For 6 crystals of space group Imm2, the minimum direct gaps below were calculated with PBE in Elk. Only the mean atomic mass is taken from the formula. The calculations do not supply it.

```
crystal	minimum direct gap (eV)	mean atomic mass (u)
GaIn4AsP4	0.3	73
AlIn4AsP4	0.6	69
Ga3As2P	0.6	65
Al2InAs2P	1.3	58
Ga2SeS2	0.6	57
Al3As2P	1.6	44
```

Where the mean atomic mass is higher, the minimum direct gap tends to be smaller. Compare Al2InAs2P and Ga2SeS2: Al2InAs2P has the higher mean atomic mass (58 u, 57 u), but the larger minimum direct gap (1.3 eV, 0.6 eV). The 3 crystals that contain gallium have a mean minimum direct gap of 0.5 eV, the others one of 1.2 eV. Whether all these crystals can be made is not shown by such calculations, and some of them exist only on paper.